## Log entry, point defects in crystals that contain oxygen: maximum atomic spin moment and maximum gap near the Fermi level

We ran PBEsol+D3(BJ) calculations in SIESTA on 11 point defects in crystals that contain oxygen and collected their maximum atomic spin moment and maximum gap near the Fermi level in the table below. Keep in mind that the geometries were taken from a PBEsol relaxation done beforehand.

\begin{tabular}{lrrrr}
\hline
crystal & crystal structure & defect & max. spin moment of an atom (μB) & max. gap near the Fermi level (eV) \\
\hline
Si2CO6 & C2 & 16.7\% B & 0.21 & 6.1 \\
NaAlSi2O6 & C2/c & Al vacancy, cell of 39 atoms & 0.52 & 5.1 \\
NaClO3 & P2\_1/m & Se-doped, cell of 30 atoms & 0.27 & 4.2 \\
AlGaO3 & R32 & Al vacancy, cell of 39 atoms & 0.37 & 3.7 \\
SiGeO4 & P2\_1 & F interstitial, cell of 25 atoms & 0.60 & 3.2 \\
NaHO & Pbcm & H vacancy, cell of 23 atoms & 0.81 & 2.9 \\
Mg2ZnO3 & Immm & N-doped, cell of 30 atoms & 0.41 & 2.4 \\
SrSnO3 & Imma & Sn vacancy, cell of 29 atoms & 0.49 & 2.3 \\
AlGaIn2O6 & P-6m2 & In vacancy, cell of 29 atoms & 0.36 & 1.8 \\
Zn3AlInO6 & R3m & Zn vacancy (site 2 of 3), cell of 32 atoms & 0.44 & 1.6 \\
Sr2In2O5 & Ima2 & 5\% P & 0.46 & 0.2 \\
\hline
\end{tabular}

Of all the entries, the H vacancy in NaHO has the largest maximum atomic spin moment, at 0.81 μB, and Si2CO6 with 16.7% B has the smallest, at 0.21 μB. Plotting the maximum atomic spin moment against the maximum gap near the Fermi level for this set gives no clear pattern.